We look at the shear modulus, Poisson's ratio and longitudinal speed of sound of 12 crystals that contain tantalum. The numbers are calculated, not measured. The method is MACE-MPA-0, and the program is MACE. The column for mean atomic mass comes from the chemical formula alone.

| crystal | structure | shear modulus (GPa) | Poisson's ratio | longitudinal speed of sound (km/s) | mean atomic mass (u) |
|---|---|---|---|---|---|
| Sr2LaTaAs4 | C2/m | 34.45 | 0.26 | 4.1 | 99.3 |
| TiTaRu2 | P4/mmm | 58.77 | 0.38 | 5.1 | 107.7 |
| TaNbIn2O8 | P2 | 63.08 | 0.33 | 5.9 | 52.6 |
| TiTaGe2 | P4/mmm | 63.45 | 0.32 | 5.1 | 93.5 |
| Ta4Fe4BiSb3 | P-43m | 64.32 | 0.37 | 5.0 | 126.8 |
| TaPO5 | P4/nmm | 68.68 | 0.26 | 6.1 | 41.7 |
| HfTa3Si3Ge | Pm | 87.21 | 0.29 | 5.1 | 109.8 |
| TiTaGe | P-62m | 97.23 | 0.29 | 5.6 | 100.5 |
| TiTaSiC | P4/mmm | 98.88 | 0.26 | 6.1 | 67.2 |
| Ta2WMoN4 | Pmm2 | 160.69 | 0.33 | 6.8 | 87.2 |
| TiTaNb2C4 | P2/m | 200.29 | 0.24 | 8.2 | 57.8 |
| HfTiTa4Nb4C10 | P2/m | 200.53 | 0.25 | 7.5 | 72.1 |

HfTiTa4Nb4C10 has the highest shear modulus here, 200.53 GPa. Sr2LaTaAs4 has the lowest, 34.45 GPa. A higher shear modulus usually means a higher longitudinal speed of sound in this table. The link is a tendency, not an exact one. An exception appears with HfTa3Si3Ge and TaNbIn2O8. Of the two, HfTa3Si3Ge has the higher shear modulus: 87.21 GPa versus 63.08 GPa. Its longitudinal speed of sound, however, is lower: 5.1 km/s versus 5.9 km/s.